### Computed lattice parameter a and isotopically pure lattice thermal conductivity at 300 K of crystals of space group R3m that contain antimony

We calculate the lattice parameter a and isotopically pure lattice thermal conductivity at 300 K of 17 crystals of space group R3m that contain antimony with PET-MAD-S 1.6 in UPET and collect the values in the table below. The mean atomic mass does not come from the calculations. It follows from the formula.

```
crystal      a (Å)  lattice thermal conductivity at 300 K, single isotopes (W/(m K))  mean atomic mass (u)
B5SbAsP3    3.3459                                                               171                    34
B2SbAs      3.5509                                                               316                    55
Ga5SbAsP3   3.9724                                                                22                    64
Al5SbAsP3   3.9859                                                                29                    42
Ga7Sb2As4P  4.0789                                                                19                    76
Al7Sb2As4P  4.0875                                                                30                    55
Ga5Sb3P2    4.1459                                                                18                    78
Al5Sb3P2    4.1627                                                                25                    56
In5SbAsP3   4.2765                                                                12                    86
Al4Sb3As    4.2819                                                                31                    69
Ga7Sb6As    4.2934                                                                23                    92
Al7Sb6As    4.3188                                                                30                    71
Al3GaSb4    4.3651                                                                34                    80
In7Sb2As4P  4.3720                                                                10                    98
Al3GaInSb5  4.4125                                                                18                    87
In5Sb3P2    4.4316                                                                10                   100
InAlSb2     4.4910                                                                15                    96
```

A higher mean atomic mass tends to go with a lower isotopically pure lattice thermal conductivity at 300 K. Al3GaSb4 and Ga5SbAsP3 go against this tendency: Al3GaSb4 has the higher mean atomic mass (80 u against 64 u), yet its isotopically pure lattice thermal conductivity at 300 K is higher (34 W/(m K) against 22 W/(m K)). Along Al5Sb3P2 25 W/(m K), Ga5Sb3P2 18 W/(m K), In5Sb3P2 10 W/(m K), one element descends its group and the isotopically pure lattice thermal conductivity at 300 K falls step by step.